### Notes on point defects in crystals that contain carbon: distance to the site's neighbours, change in volume per atom and density of states near the Fermi level

We consider 7 point defects in crystals that contain carbon. Their distance to the site's neighbours, change in volume per atom and density of states near the Fermi level were computed in Quantum ESPRESSO 7.5 at the PBEsol level and are listed below.

| crystal | crystal structure | defect | mean distance to neighbours (Å) | change in volume (%) | DOS within 0.4 eV of the Fermi level (states/eV per atom) |
|---|---|---|---|---|---|
| Nb3Mo3C5N | P31m | 16.7% Bi | 2.50 | 3.227 | 0.46 |
| NbC | rock salt | 6.25% Si | 2.41 | 3.141 | 0.36 |
| TiNbC2 | R-3m | 12.5% B | 2.22 | 1.175 | 0.30 |
| HfNbC2 | R-3m | Ti-doped, cell of 28 atoms | 2.22 | −0.533 | 0.29 |
| Zr2Hf2C3N | R-3m | Cl-doped, cell of 32 atoms | 2.49 | 2.144 | 0.25 |
| SnC | P3m1 | 16.7% N | 1.51 | 0.713 | 0.22 |
| Hf2TiC3 | P-3m1 | V-doped, cell of 24 atoms | 2.17 | −1.017 | 0.22 |

A trend is visible. Crystals with a larger distance to the site's neighbours mostly show a larger change in volume per atom. Ti-doped HfNbC2 is an exception. Its distance to the site's neighbours is larger than that of SnC with 16.7% N (2.22 Å against 1.51 Å). Yet its change in volume per atom, −0.533 %, is smaller than that of SnC with 16.7% N, 0.713 %. The mean change in volume per atom is 0.198 % among the 3 crystals that contain hafnium. It is 2.064 % among all other entries.